# Table of product of resistivity and mean free path, c-axis phonon-limited resistivity at 300 K and lattice parameter c for crystals of space group P-62m that contain nitrogen

Listed are 7 crystals of space group P-62m that contain nitrogen and their product of resistivity and mean free path, c-axis phonon-limited resistivity at 300 K and lattice parameter c. The calculations used PBEsol and were carried out in the unnamed code.

```
crystal,resistivity × mean free path (×10⁻¹⁶ Ω m²),c-axis phonon-limited resistivity at 300 K (μΩ cm),c (Å)
VN,18.780,25,2.652
TaMo2N3,8.157,24,2.834
Ta2VN3,25.139,23,2.861
TaW2N3,7.558,21,2.863
NbN,30.674,17,2.889
Ta2NbN3,32.759,13,2.890
TaN,34.352,11,2.897
```

TaN has the largest product of resistivity and mean free path in the table, 34.352 ×10⁻¹⁶ Ω m². The smallest product of resistivity and mean free path belongs to TaW2N3, at 7.558 ×10⁻¹⁶ Ω m². Where the c-axis phonon-limited resistivity at 300 K is higher, the product of resistivity and mean free path is mostly smaller. VN and TaW2N3 go against this. Although VN has the higher c-axis phonon-limited resistivity at 300 K of the two (25 μΩ cm and 21 μΩ cm), its product of resistivity and mean free path of 18.780 ×10⁻¹⁶ Ω m² is larger than the 7.558 ×10⁻¹⁶ Ω m² of TaW2N3. Down the group, the product of resistivity and mean free path rises at each step: VN 18.780 ×10⁻¹⁶ Ω m², NbN 30.674 ×10⁻¹⁶ Ω m², TaN 34.352 ×10⁻¹⁶ Ω m².